### Crystals of space group Pmc2_1: density, formation energy and volume per atom

We calculated the density, formation energy and volume per atom of 9 crystals of space group Pmc2_1 with PBE, using GPAW. The results are listed below. PBE usually gives volumes slightly larger than measured, and so densities slightly too low.

```
crystal     density (g/cm³)  formation energy (eV/atom)  volume per atom (Å³)
ZnCuTe2                 5.8                      -0.215                 27.32
ZnCuSe2                 5.4                      -0.371                 22.22
ZnCuS2                  4.2                      -0.446                 19.05
LaTiSi2                 4.7                      -0.504                 21.26
Cu2IF                   5.0                      -0.575                 22.46
HfNbCo2Si2              8.8                      -0.795                 13.97
ZnCuO2                  5.5                      -0.839                 12.17
ZrHfSi2                 7.7                      -0.884                 17.48
MgZnO2                  4.1                      -2.026                 12.26
```

There is a tendency for the formation energy to be higher when the volume per atom is larger. Cu2IF and ZnCuS2 run counter to this tendency. The volume per atom of Cu2IF (22.46 Å³) exceeds that of ZnCuS2 (19.05 Å³), whereas the formation energy of Cu2IF (-0.575 eV/atom) is lower than that of ZnCuS2 (-0.446 eV/atom). The volume per atom increases at every step of the series ZnCuO2 12.17 Å³, ZnCuS2 19.05 Å³, ZnCuSe2 22.22 Å³, ZnCuTe2 27.32 Å³, where only one element changes down a group.